## Maximum gap near the Fermi level, change in volume per atom and distance to the site's neighbours computed for a set of point defects in crystals that contain tellurium

For this entry we calculated the maximum gap near the Fermi level, change in volume per atom and distance to the site's neighbours of 11 point defects in crystals that contain tellurium, using PBE as implemented in the unnamed plane-wave code.

| crystal | crystal structure | defect | max. gap near the Fermi level (eV) | change in volume (%) | mean distance to neighbours (Å) |
|---|---|---|---|---|---|
| Mg4Te3S | P3m1 | Cl-doped, cell of 32 atoms | 1.76 | -0.1 | 2.8794 |
| Cs2MnTe2 | C2/c | Ba-doped, cell of 30 atoms | 1.63 | -2.1 | 3.8803 |
| MnZn2Te3 | Imm2 | I-doped, cell of 36 atoms | 1.20 | 0.7 | 2.9038 |
| MgMnTe2 | P-4m2 | Ga-doped, cell of 32 atoms | 1.03 | -0.2 | 2.8093 |
| ZnCdTe2 | R3m | 25% Al | 0.60 | -0.1 | 2.7320 |
| Cu3TeS3Cl | Cm | Se-doped, +0.5% biaxial strain in the (11-20) plane, cell of 32 atoms | 0.58 | 0.3 | 2.3811 |
| ZnHg2Te3 | C2 | Li-doped, cell of 24 atoms | 0.58 | -4.0 | 2.7698 |
| In8TeSeS6 | Cm | 6.25% Sn | 0.54 | -3.1 | 2.8276 |
| Pb4TeSeS2 | P2/m | Na-doped, cell of 32 atoms | 0.41 | -1.6 | 3.0774 |
| Ge4Te3S | Cm | 12.5% Ga | 0.28 | -0.4 | 2.6006 |
| Cd2TeSe | R3m | I-doped, −1.2% biaxial strain in the (0001) plane, cell of 28 atoms | 0.22 | 1.3 | 3.0586 |

Do not look for a trend between the maximum gap near the Fermi level and the distance to the site's neighbours here, because the table does not show one. The 3 crystals that contain manganese have a mean maximum gap near the Fermi level of 1.29 eV. The others average 0.62 eV. The largest maximum gap near the Fermi level belongs to Cl-doped Mg4Te3S, with 1.76 eV, and the smallest maximum gap near the Fermi level to I-doped Cd2TeSe, with 0.22 eV.